Maximum atomic spin moment, substitution energy, distance to the site's neighbours and maximum gap near the Fermi level of gallium-doped crystals

I calculated the maximum atomic spin moment, substitution energy, distance to the site's neighbours and maximum gap near the Fermi level of 7 gallium-doped crystals with HSE06. The program used was the unnamed code. The results are collected in the table.

| crystal | crystal structure | defect | max. spin moment of an atom (μB) | substitution energy (eV) | mean distance to neighbours (Å) | max. gap near the Fermi level (eV) |
|---|---|---|---|---|---|---|
| ZnCN2 | I-42d | Ga-doped, cell of 48 atoms | 0.208 | 1.96 | 2.1048 | 2.7 |
| Mg2SiO4 | P-3m1 | Ga-doped, cell of 42 atoms | 0.298 | 6.37 | 1.8411 | 5.4 |
| ZnAg2I4 | Pmn2_1 | Ga-doped, cell of 28 atoms | 0.288 | 1.37 | 2.8192 | 1.4 |
| In2Si2O7 | Fd-3m | Ga-doped, cell of 44 atoms | 0.191 | 5.31 | 1.9628 | 3.1 |
| CN | Pnnm | Ga-doped, cell of 64 atoms | 0.178 | 4.88 | 1.7780 | 3.3 |
| Sr2SnO4 | Cmce | Ga-doped, cell of 28 atoms | 0.324 | 1.98 | 1.9860 | 3.9 |
| MgSe | wurtzite | Ga-doped, cell of 48 atoms | 0.271 | 2.68 | 2.6291 | 2.4 |

Ga-doped Mg2SiO4 has a substitution energy of 6.37 eV. This is the highest substitution energy in the table. Ga-doped ZnAg2I4 has the lowest substitution energy, at 1.37 eV. In most cases, a higher substitution energy goes with a smaller distance to the site's neighbours.

One exception can be seen when Ga-doped Mg2SiO4 is compared with Ga-doped CN. Ga-doped Mg2SiO4 has the higher substitution energy, 6.37 eV against 4.88 eV. But its distance to the site's neighbours is larger, 1.8411 Å against 1.7780 Å. The 3 crystals that contain oxygen have a mean substitution energy of 4.55 eV. The other crystals have a mean substitution energy of 2.72 eV. The defects are neutral. Their energies are for atoms exchanged with the pure elements.